Listed in the table are the formation energy and density of 14 crystals that contain platinum, computed with PBE using the VASP 6.6.1 code. Unlike the other columns, the mean atomic mass needs no calculation of this kind, since it is fixed by the formula.

| crystal | mean atomic mass (u) | formation energy (eV/atom) | density (g/cm³) |
|---|---|---|---|
| MnPtO4 (Cmmm) | 52.34 | -1.07 | 8.36 |
| Al3Ga3Ni2Pt2 (Pm) | 79.77 | -0.64 | 8.63 |
| Cu5Pt (P4/mmm) | 85.47 | -0.04 | 11.19 |
| CoPtSiGe (Pmn2_1) | 88.68 | -0.45 | 10.29 |
| Al3PtIr (P3m1) | 93.65 | -0.90 | 9.69 |
| Cu6PtIr (P-6m2) | 96.07 | 0.02 | 12.41 |
| CoNiPt6Si4Ge4 (Cm) | 105.69 | -0.53 | 11.51 |
| KYPt2As2 (Pmm2) | 111.33 | -0.74 | 8.23 |
| PtRu4 (P-3m1) | 119.87 | 0.00 | 14.06 |
| CuAgPtSn (F-43m) | 121.30 | -0.11 | 11.97 |
| TiPtRuW (P4mm) | 131.96 | -0.30 | 14.03 |
| Ga2Cd3Pt3 (Pmm2) | 132.74 | -0.24 | 11.81 |
| LuFePt (Imma) | 141.97 | -0.74 | 13.83 |
| SrPt5 (P6/mmm) | 177.17 | -0.54 | 15.40 |

- A higher mean atomic mass and a higher density tend to go together in these crystals, even if not every crystal fits the pattern.
- KYPt2As2 and Cu5Pt are an example that does not fit. Although the mean atomic mass of KYPt2As2 is higher (111.33 u, versus 85.47 u for Cu5Pt), its density is lower (8.23 g/cm³, versus 11.19 g/cm³).
- Although the atoms of KYPt2As2 are heavier than those of Cu5Pt, KYPt2As2 is the less dense crystal. This is because each atom occupies more space, 22.46 Å³ compared with 12.69 Å³. Density depends only on mass and volume per atom, so the larger volume more than makes up for the heavier atoms.
- Another exception is found with Ga2Cd3Pt3 and PtRu4. Ga2Cd3Pt3 has the higher mean atomic mass of the two (132.74 u against 119.87 u), yet its density is lower than that of PtRu4 (11.81 g/cm³ against 14.06 g/cm³).
- At first sight it may seem odd that Ga2Cd3Pt3 is less dense than PtRu4 even though its atoms are heavier. The explanation is that they take up more room, 18.67 Å³ per atom against 14.16 Å³, and density is the mean atomic mass divided by the volume per atom.
- Of all the crystals in the table, SrPt5 has the highest density, at 15.40 g/cm³, and KYPt2As2 the lowest density, at 8.23 g/cm³.